# Point defects in crystals that contain germanium compared by change in volume per atom and distance to the site's neighbours

These 9 point defects in crystals that contain germanium are listed with their change in volume per atom and distance to the site's neighbours, which we calculated with GFN1-xTB in tblite.

\begin{tabular}{lrrrr}
\hline
crystal & crystal structure & defect & change in volume (\%) & mean distance to neighbours (Å) \\
\hline
Ge & P6\_3/mmc & P-doped, cell of 36 atoms & -0.546 & 2.5198 \\
SiGe7 & P3m1 & P-doped, cell of 32 atoms & -0.592 & 2.5171 \\
Si3Ge & Amm2 & Sb-doped, +0.75\% biaxial strain in the (11-20) plane, cell of 32 atoms & 0.863 & 2.6186 \\
SiGe2Sn & Pm & 16.7\% As & -1.040 & 2.5310 \\
GeSn & wurtzite & 5.56\% P & -0.207 & 2.6060 \\
Si2Ge3Sn & P3m1 & Sb-doped, cell of 36 atoms & 1.150 & 2.6782 \\
Co4Si3Ge & R3 & Sn-doped, cell of 32 atoms & -0.122 & 2.6193 \\
Ge3Sn & P3m1 & Bi-doped, cell of 36 atoms & 1.565 & 2.7770 \\
Si2GeSn & P-4m2 & 25\% Al & -2.721 & 2.5266 \\
\hline
\end{tabular}

On the whole, the crystals with a larger change in volume per atom are also the ones with a larger distance to the site's neighbours. P-doped Ge breaks this: its change in volume per atom is larger than that of SiGe2Sn with 16.7% As, −0.546 % against −1.040 %, yet its distance to the site's neighbours is smaller, 2.5198 Å against 2.5310 Å. Looking at distance to the site's neighbours, the range runs from 2.5171 Å for P-doped SiGe7 up to 2.7770 Å for Bi-doped Ge3Sn.